## Values of volume per atom, density of states near the Fermi level, formation energy and density in crystals that contain rhenium

The table lists the volume per atom, density of states near the Fermi level, formation energy and density of 6 crystals that contain rhenium, calculated with LAK in VASP.

| crystal | structure | volume per atom (Å³) | DOS within 0.2 eV of the Fermi level (states/eV per atom) | formation energy (eV/atom) | density (g/cm³) |
|---|---|---|---|---|---|
| VRe | CsCl type | 14.2 | 0.39 | −0.499 | 13.86 |
| Re3Si | Pm-3n | 14.4 | 0.84 | 0.214 | 16.93 |
| Re3W | P4/mmm | 15.4 | 0.79 | 0.113 | 20.07 |
| GaAuRe2 | P4/mmm | 15.5 | 0.78 | 0.591 | 17.16 |
| Re3Sn | Pm-3n | 16.4 | 1.01 | 0.706 | 17.14 |
| TaRe | P4/nmm | 16.8 | 0.58 | −0.268 | 18.14 |

The formation energy and the density of states near the Fermi level tend to rise together in this table. GaAuRe2 has a higher formation energy than Re3Si (0.591 eV/atom against 0.214 eV/atom), yet its density of states near the Fermi level is lower, at 0.78 states/eV per atom against 0.84 states/eV per atom. Of all entries, the highest density of states near the Fermi level belongs to Re3Sn (1.01 states/eV per atom) and the lowest density of states near the Fermi level to VRe (0.39 states/eV per atom).